**Minimum direct gap and formation energy in crystals of four elements**

This table covers 12 crystals of four elements. It shows minimum direct gap and formation energy. Each value is an r2SCAN result from VASP.

| crystal | minimum direct gap (eV) | formation energy (eV/atom) |
|---|---|---|
| GeSn4Te4Se (R3m) | 0.49 | -0.2347 |
| ZnSn2Pb3Te6 (C2/m) | 0.57 | -0.3553 |
| Pb6Te3SeS2 (Pmmm) | 0.34 | -0.5249 |
| InTlTeSe (Ima2) | 0.97 | -0.5712 |
| MnPbSbF (P4/nmm) | 0.53 | -1.0349 |
| Li2ScAsS4 (C2/m) | 2.09 | -1.3365 |
| InSb2BrO4 (P4/mmm) | 2.05 | -1.5056 |
| CaCdC2O6 (R-3) | 4.97 | -1.9914 |
| Nb2SnPb3O9 (Cm) | 1.83 | -2.0626 |
| La2HfN2O2 (P-6m2) | 1.79 | -2.4871 |
| KAgSiF6 (F-43m) | 3.80 | -2.8979 |
| Zr2HfTiO8 (P2/m) | 2.82 | -3.6576 |

Formation energy spans from -3.6576 eV/atom for Zr2HfTiO8 to -0.2347 eV/atom for GeSn4Te4Se. So GeSn4Te4Se has the highest formation energy and Zr2HfTiO8 the lowest formation energy. Minimum direct gap and formation energy tend to move in opposite directions. Where the minimum direct gap is larger, the formation energy is mostly lower. Take Li2ScAsS4 and La2HfN2O2. Li2ScAsS4 has the larger minimum direct gap, 2.09 eV against 1.79 eV. But its formation energy is higher, -1.3365 eV/atom against -2.4871 eV/atom. Of the crystals listed, 4 contain tellurium. On average their formation energy is -0.4215 eV/atom, against -2.1217 eV/atom for the rest.